# Calculated volume per atom and formation energy for crystals that contain indium

Below are the calculated volume per atom and formation energy of 10 crystals that contain indium. The calculations used PET-MAD-S 1.6 as implemented in UPET 0.3.1. The mean atomic mass in the table comes from the formula of each crystal rather than from the calculations.

| crystal | volume per atom (Å³) | formation energy (eV/atom) | mean atomic mass (u) |
|---|---|---|---|
| In2CdTe4 (Ama2) | 36.282 | -0.5107 | 121.8 |
| Ga2InSbAs2 (P3m1) | 26.655 | -0.2832 | 87.6 |
| Al2In4SbAs5 (Cm) | 27.457 | -0.3807 | 84.1 |
| GaInTe2H2 (Pmm2) | 19.575 | 0.1928 | 73.6 |
| Ga4InAs3P2 (R3m) | 22.873 | -0.4346 | 68.0 |
| Al2GaIn5Sb2N6 (Pm) | 17.130 | -0.3872 | 64.1 |
| Sc2GaInN4 (P2/m) | 11.137 | -1.1064 | 41.3 |
| Sc2AlInN4 (R-3m) | 10.858 | -1.3975 | 36.0 |
| Al7InP8 (R3m) | 21.129 | -0.6795 | 34.5 |
| Al7InN8 (Cmmm) | 8.862 | -1.2100 | 26.0 |

As a rule, though not without exceptions, the mean atomic mass is higher for crystals whose volume per atom is larger. A departure from this pattern is seen for Al7InP8 and Al2GaIn5Sb2N6. Their volumes per atom are 21.129 Å³ and 17.130 Å³, so Al7InP8 has the larger volume per atom, but the mean atomic masses are 34.5 u and 64.1 u, so the mean atomic mass of Al7InP8 is lower.